# Mean nearest-neighbour distance, density and lattice parameter c of crystals of space group Pca2_1 from calculation

For this numerical experiment the mean nearest-neighbour distance, density and lattice parameter c of 7 crystals of space group Pca2_1 were calculated with PET-OMat-S+D3(BJ), using UPET, and the results are collected in the following table.

```
crystal,mean nearest-neighbour distance (Å),density (g/cm³),c (Å)
LiSiNO,1.7143,2.783,4.747
HfO2,2.0628,10.530,5.054
IrSbS,2.4426,10.446,6.038
IrSbSe,2.5531,10.979,6.194
IrSbTe,2.6487,11.150,6.408
ZrSe2,2.6448,6.090,6.424
CdHgS2,2.5445,6.117,6.804
```

As a rule, though not without exceptions, the crystals with a larger lattice parameter c are also those with a larger mean nearest-neighbour distance. An exception to the trend appears when CdHgS2 is compared with IrSbTe. The lattice parameter c of CdHgS2, 6.804 Å, is larger than that of IrSbTe, 6.408 Å, and still its mean nearest-neighbour distance is smaller, 2.5445 Å against 2.6487 Å. At the upper end of the mean nearest-neighbour distance values stands IrSbTe with 2.6487 Å, and at the lower end stands LiSiNO with 1.7143 Å. In IrSbS 2.4426 Å, IrSbSe 2.5531 Å, IrSbTe 2.6487 Å, where only one element changes from one member of its group to the next, the mean nearest-neighbour distance becomes larger step by step.